# Static permittivity and minimum direct gap for a set of crystals that contain oxygen

This table holds calculated static permittivity and minimum direct gap for 10 crystals that contain oxygen. The method is PBEsol, the unnamed program.

| crystal | structure | static relative permittivity | minimum direct gap (eV) |
|---|---|---|---|
| Ba3ZrSn2O9 | P4/mmm | 30.4 | 1.9 |
| BaPb3O4 | I4mm | 17.5 | 2.0 |
| TaNbBi2O8 | P2 | 46.3 | 2.4 |
| ZrSnO3 | R3m | 25.5 | 2.7 |
| Sr2ZnWO6 | I4/m | 30.4 | 3.2 |
| SrZrO3 | I4/mcm | 52.8 | 3.7 |
| YClO | P4/nmm | 16.8 | 4.9 |
| ZrSiO4 | I4_1/amd | 12.7 | 4.9 |
| ThHf2O6 | C2/m | 16.7 | 5.0 |
| CsPH2O4 | P2_1 | 7.1 | 5.4 |

The static permittivity is highest for SrZrO3 and lowest for CsPH2O4, at 52.8 and 7.1. Minimum direct gap and static permittivity tend to move in opposite directions, a larger minimum direct gap mostly paired with a lower static permittivity. Compare SrZrO3 with BaPb3O4: minimum direct gap 3.7 eV against 2.0 eV, static permittivity 52.8 against 17.5. The minimum direct gap of SrZrO3 is larger, and still its static permittivity is higher.